Table of minimum direct gaps, crystals of the NiAs type

Calculated values of minimum direct gaps for 6 crystals of the NiAs type follow. Method: HSE06@PBE. Program: GPAW 26.7.0. The structures used here were first relaxed with PBE. Unlike the other columns, the mean atomic mass follows directly from the formula.

```
crystal	mean atomic mass (u)	minimum direct gap (eV)
CdS	72	1.407
LiBr	43	6.010
ZnS	49	2.618
KI	83	4.665
LiI	67	5.196
AlN	20	6.245
```

A higher mean atomic mass mostly goes with a smaller minimum direct gap in this table. One case against the trend: for KI the mean atomic mass is 83 u and the minimum direct gap is 4.665 eV, for CdS the mean atomic mass is 72 u and the minimum direct gap is 1.407 eV. The higher mean atomic mass here comes with the larger minimum direct gap. Of all entries, AlN shows the largest minimum direct gap (6.245 eV) and CdS the smallest minimum direct gap (1.407 eV).